**Band gap, static permittivity, electronic permittivity and maximum zone-centre phonon frequency without LO shift in a set of crystals of space group I-4**

For this report, the band gap, static permittivity, electronic permittivity and maximum zone-centre phonon frequency without LO shift of 15 crystals of space group I-4 were calculated with PBE using VASP, and the results are collected in the following table.

| crystal | band gap (eV) | static relative permittivity | electronic relative permittivity | max. phonon at Γ, no LO shift (cm⁻¹) |
|---|---|---|---|---|
| ZrHfTi2O8 | 3.14 | 30.3 | 5.9 | 751.1 |
| Zr2HfSiO8 | 4.09 | 22.5 | 4.9 | 815.3 |
| ZrHfSi2O8 | 4.27 | 15.7 | 4.4 | 857.3 |
| Si9Sn | 0.62 | 14.1 | 14.1 | 488.3 |
| LiPbBO4 | 1.29 | 11.4 | 4.7 | 876.6 |
| Al5AsP4 | 1.58 | 10.7 | 8.4 | 420.1 |
| GaPSe4 | 1.48 | 10.1 | 7.0 | 404.6 |
| ZnAl2Se4 | 2.14 | 9.2 | 6.3 | 361.0 |
| MgZnCd2S4 | 1.76 | 9.0 | 5.4 | 339.5 |
| Mg4NbAlO8 | 3.55 | 8.2 | 3.1 | 814.9 |
| Al2CdS4 | 2.72 | 8.2 | 5.0 | 431.5 |
| LiGeBO4 | 4.49 | 6.7 | 3.0 | 889.8 |
| CsLiWO4 | 4.71 | 6.3 | 2.5 | 936.8 |
| SnSiO4 | 3.17 | 5.1 | 2.6 | 919.9 |
| AlAsO4 | 4.25 | 4.3 | 2.4 | 933.5 |

The two ends of the range of maximum zone-centre phonon frequency without LO shift are CsLiWO4, with the highest maximum zone-centre phonon frequency without LO shift of 936.8 cm⁻¹, and MgZnCd2S4, with the lowest maximum zone-centre phonon frequency without LO shift of 339.5 cm⁻¹. The electronic permittivity and the maximum zone-centre phonon frequency without LO shift appear to be inversely linked, since a higher electronic permittivity generally comes with a lower maximum zone-centre phonon frequency without LO shift in this set. When Si9Sn and MgZnCd2S4 are compared, the tendency is reversed: Si9Sn has the higher electronic permittivity, 14.1 against 5.4, yet its maximum zone-centre phonon frequency without LO shift is higher, 488.3 cm⁻¹ against 339.5 cm⁻¹. Taking only the 9 crystals that contain oxygen, the mean maximum zone-centre phonon frequency without LO shift is 866.1 cm⁻¹, while for the remaining crystals it is 407.5 cm⁻¹.